Here we collect 11 crystals of four elements and list their Debye temperature, mean nearest-neighbour distance and Poisson's ratio. All values were calculated with PET-OMat-S, using UPET 0.3.1.

| crystal | elastic Debye temperature (K) | mean nearest-neighbour distance (Å) | Poisson's ratio |
|---|---|---|---|
| LaAlInAu3 (P2/m) | 198.08 | 2.842 | 0.3467 |
| CuAgAu2Sn2 (Immm) | 178.13 | 2.761 | 0.3721 |
| MnCoPdPt5 (Pmm2) | 282.34 | 2.714 | 0.3190 |
| CaMgAsBr (Pmm2) | 161.84 | 2.706 | 0.3710 |
| Sc4MnZnSe8 (F-43m) | 258.55 | 2.570 | 0.3316 |
| ZrHfAl2Fe2 (P-62m) | 319.08 | 2.566 | 0.3534 |
| AlGa3SbAs3 (P3m1) | 290.81 | 2.519 | 0.2511 |
| NiPdSiGe (Pm) | 356.06 | 2.384 | 0.3304 |
| Al2Ga4As5N (Pm) | 351.37 | 2.296 | 0.2529 |
| CaScTlN2 (R3m) | 379.91 | 2.285 | 0.2200 |
| Mg2SiGeN4 (Pc) | 734.91 | 1.854 | 0.2512 |

Compare Debye temperature and mean nearest-neighbour distance and you find that the higher the Debye temperature, the smaller the mean nearest-neighbour distance, in most but not all cases. LaAlInAu3 and CaMgAsBr run against this: LaAlInAu3 has the higher Debye temperature (198.08 K against 161.84 K), yet its mean nearest-neighbour distance is larger (2.842 Å against 2.706 Å). The mean nearest-neighbour distance runs from 1.854 Å for Mg2SiGeN4 up to 2.842 Å for LaAlInAu3.